Computed minimum direct gaps of crystals of space group R-3

The values of minimum direct gaps shown here for 10 crystals of space group R-3 come from HSE06@PBE calculations carried out in GPAW 26.7.0. Structures were not relaxed in these runs but taken from a prior relaxation with r2SCAN. The mean atomic mass was worked out from the formula of each crystal, not from the calculations.

| crystal | mean atomic mass (u) | minimum direct gap (eV) |
|---|---|---|
| RbPF6 | 28.80 | 9.983 |
| SrSnB2O6 | 32.39 | 6.253 |
| NaNbO3 | 32.78 | 6.104 |
| AlInO3 | 37.96 | 4.479 |
| RbSn2P3O12 | 33.77 | 5.714 |
| ZnCdC2O6 | 29.78 | 6.062 |
| AlInSe3 | 75.74 | 1.081 |
| AlInS3 | 47.60 | 2.611 |
| CaSnB2O6 | 27.64 | 6.200 |
| LiAsCl6 | 36.82 | 2.509 |

- On the whole, crystals with a higher mean atomic mass have a smaller minimum direct gap, though the trend is not strict.
- One exception is RbPF6 against CaSnB2O6: RbPF6 has the higher mean atomic mass (28.80 u against 27.64 u), yet its minimum direct gap is larger, at 9.983 eV compared with 6.200 eV.
- The series AlInO3 4.479 eV, AlInS3 2.611 eV, AlInSe3 1.081 eV changes a single element down a group, and the minimum direct gap falls with each step.